### Computed density of states near the Fermi level, outward shift of the neighbours and maximum shift of a host atom across point defects in crystals that contain molybdenum

This table collects 14 point defects in crystals that contain molybdenum. Their density of states near the Fermi level, outward shift of the neighbours and maximum shift of a host atom were calculated with the unnamed plane-wave code at the PBE+D3(BJ) level.

```
crystal     crystal structure                                               defect  DOS within 0.4 eV of the Fermi level (states/eV per atom)  mean outward shift of neighbours (Å)  max. shift of a host atom (Å)
TaMoSeS3                 P3m1                         Ta vacancy, cell of 23 atoms                                                      0.203                                  0.03                          0.461
NbMoS4                  P-6m2           S vacancy (next to 3 Nb), cell of 23 atoms                                                      0.273                                  0.13                          0.271
ZrMoS4                  P-6m2                   S-on-Mo antisite, cell of 54 atoms                                                      0.301                                  0.12                          0.204
TaMo3Se2S6               Imm2           S vacancy (next to 3 Mo), cell of 23 atoms                                                      0.307                                 -0.02                          0.043
VMoTe2S2                 P3m1                          V vacancy, cell of 23 atoms                                                      0.343                                 -0.05                          0.153
W2Mo2Te7Se                 Pm           Te vacancy (site 6 of 7), cell of 23 atoms                                                      0.350                                  0.11                          0.145
WMoTe4                 P2_1/m           Te vacancy (site 4 of 4), cell of 23 atoms                                                      0.353                                  0.09                          0.141
ReMo3S8                  Pmm2           Mo vacancy (site 2 of 3), cell of 23 atoms                                                      0.371                                 -0.08                          0.123
TaMoTeS3                 P3m1                         Ta vacancy, cell of 23 atoms                                                      0.387                                  0.05                          0.083
TiReMo2S8                Pmm2     S-on-Mo antisite (site 2 of 2), cell of 24 atoms                                                      0.388                                  0.07                          0.129
VMoTeS3                  P3m1     Te-on-S antisite (site 3 of 3), cell of 24 atoms                                                      0.394                                  0.11                          0.111
NbWMo2S8                 Imm2                         Mo vacancy, cell of 23 atoms                                                      0.404                                  0.06                          0.577
MoTe2                  P2_1/m           Te vacancy (site 1 of 4), cell of 23 atoms                                                      0.447                                 -0.05                          0.252
TiTaMo2S8                Pmm2  S vacancy (next to 2 Mo and 1 Ti), cell of 23 atoms                                                      0.453                                  0.15                          0.423
```

- If you compare density of states near the Fermi level with outward shift of the neighbours row by row, no consistent trend shows up.
- The density of states near the Fermi level spans from 0.203 states/eV per atom for the Ta vacancy in TaMoSeS3 up to 0.453 states/eV per atom for the S vacancy in TiTaMo2S8.
- The S-on-Mo antisite in ZrMoS4 and the S vacancy in TaMo3Se2S6 have nearly the same density of states near the Fermi level (0.301 states/eV per atom and 0.307 states/eV per atom), but their outward shifts of the neighbours clearly differ: 0.12 Å against -0.02 Å.
- Of the crystals in the table, 3 contain selenium. Their mean density of states near the Fermi level is 0.287 states/eV per atom, while the rest average 0.374 states/eV per atom.